We tabulate the work function and density of states near the Fermi level for 8 films with (10-10) faces. Every entry was calculated. The method is rev-vdW-DF2, and the program is CP2K. Before these calculations, the structures had been relaxed with PBEsol.

| crystal | crystal structure | film | work function (eV) | DOS within 0.2 eV of the Fermi level (states/eV per atom) |
|---|---|---|---|---|
| GeSn(10-10) | P-3m1 | 7.4 Å, H-capped | 4.031 | 0.1 |
| ZnAu(10-10) | NiAs type | 13.6 Å | 4.295 | 0.3 |
| Os(10-10) | hcp | 9.4 Å | 4.778 | 1.0 |
| Si2C(10-10) | P-3m1 | 11.1 Å | 4.886 | 0.2 |
| Ta2C(10-10) | CdI2 type | 8.0 Å | 3.953 | 0.8 |
| Ti2CN(10-10) | R-3m | 3.5 Å | 3.526 | 0.4 |
| Tc(10-10) | hcp | 7.1 Å | 4.778 | 1.1 |
| VP(10-10) | NiAs type | 13.4 Å | 5.026 | 0.8 |

The density of states near the Fermi level does not follow the work function in any clear way here. The density of states near the Fermi level ranges from 0.1 states/eV per atom to 1.1 states/eV per atom. The low end is GeSn(10-10). The high end is Tc(10-10).